## Band gaps across crystals that contain oxygen

The table below lists the band gaps of 12 crystals that contain oxygen, calculated with PBE in Quantum ESPRESSO 7.5. Each crystal structure had first been relaxed with PBEsol, and these calculations build on that. The mean atomic mass in the table is not a calculated result. It follows directly from the formula.

| crystal | structure | mean atomic mass (u) | band gap (eV) |
|---|---|---|---|
| SiO2 | I-42d | 20.03 | 5.826 |
| KLa2TaO6 | P2_1/c | 59.39 | 4.181 |
| LaYTa2O8 | C2 | 59.81 | 4.028 |
| Zn2SiO4 | spinel | 31.83 | 2.642 |
| Hf3GeO8 | Pmm2 | 61.34 | 2.165 |
| Ti3SiO8 | Cmmm | 24.97 | 1.612 |
| NaCrO2 | R-3m | 26.75 | 1.341 |
| HfTiSiGeO8 | I-4m2 | 37.92 | 1.169 |
| Sr2LaNbO6 | P4/mmm | 50.30 | 0.000 |
| Ti2Se2O | P-6m2 | 53.94 | 0.000 |
| HfTi2WO8 | Pm | 48.84 | 0.000 |
| TaVO4 | P2_1/c | 49.31 | 0.000 |

Sorting the crystals by mean atomic mass does not bring any clear order into the band gap. On average, the band gap comes to 0.695 eV for the 4 crystals that contain titanium and to 2.523 eV for the remaining ones.